## Minimum direct gap and effective hole mass, calculated for crystals that contain aluminium

The table lists the minimum direct gap and effective hole mass of 15 crystals that contain aluminium, calculated with optB88-vdW in SIESTA 5.4.2. Structures come from an earlier relaxation with PBEsol. Mean atomic masses are given for reference and follow from the formulae.

| crystal | structure | minimum direct gap (eV) | mean atomic mass (u) | hole mass (mₑ) |
|---|---|---|---|---|
| Al2GaN3 | P3m1 | 3.14 | 28 | 0.71 |
| Sc2Al2InN5 | I4/mmm | 0.82 | 33 | 0.34 |
| La2YAl3O9 | Cmmm | 3.58 | 39 | 0.86 |
| LuYAl2O6 | P-3m1 | 4.11 | 41 | 1.26 |
| AlGaIn2O6 | R3 | 2.27 | 42 | 1.72 |
| Y4AlN5 | R-3m | 0.97 | 45 | 0.41 |
| Al4As3P | R3m | 2.24 | 45 | 0.27 |
| AlGa3In2N6 | P31m | 1.40 | 46 | 0.40 |
| Al3GaIn2P6 | P-4m2 | 1.67 | 47 | 0.27 |
| AlGaAsP | Pm | 1.55 | 51 | 0.22 |
| Al2GaIn2P5 | Cm | 1.82 | 51 | 0.27 |
| AlGa2In2P5 | Imm2 | 1.35 | 55 | 0.22 |
| AlGa4As4P | R3m | 0.87 | 64 | 0.13 |
| AlInAs2 | P3m1 | 0.54 | 73 | 0.15 |
| Al6InSb5As2 | Imm2 | 0.86 | 74 | 0.17 |

LuYAl2O6 has the largest minimum direct gap (4.11 eV), while AlInAs2 has the smallest minimum direct gap (0.54 eV). Where the effective hole mass is larger, the minimum direct gap is mostly larger too. Sc2Al2InN5 and AlGaAsP run against this: Sc2Al2InN5 has the larger effective hole mass (0.34 mₑ against 0.22 mₑ), yet its minimum direct gap is smaller, 0.82 eV against 1.55 eV. Y4AlN5 relative to Al4As3P is a further case. Its effective hole mass is larger (0.41 mₑ and 0.27 mₑ respectively), whereas its minimum direct gap is smaller (0.97 eV and 2.24 eV respectively). The mean minimum direct gap is 3.32 eV over the 3 crystals that contain oxygen and 1.44 eV over the remainder.